### Table of mean nearest-neighbour distances: crystals that contain magnesium

For this table we calculated the mean nearest-neighbour distances of 7 crystals that contain magnesium, using PET-MAD-S 1.6+D3(BJ) as implemented in UPET. Unlike the other columns, the mean atomic mass is worked out from the formula alone.

```
crystal  structure  mean nearest-neighbour distance (Å)  mean atomic mass (u)
MgH6C2      P2_1/c                               1.2159                   6.0
MgO          Pm-3n                               1.9652                  20.2
MgAl2C2      P-3m1                               2.0944                  20.5
Ca3MgF8       Cmmm                               2.2287                  24.7
MgS         P6_3mc                               2.4382                  28.2
Mg2TeS        P3m1                               2.5270                  52.1
MgIBr         P3m1                               2.7706                  77.0
```

In this set, mean nearest-neighbour distance and mean atomic mass put the crystals in identical order from top to bottom. If you sort by mean nearest-neighbour distance, MgIBr comes out on top with 2.7706 Å, while MgH6C2 sits at the bottom with 1.2159 Å.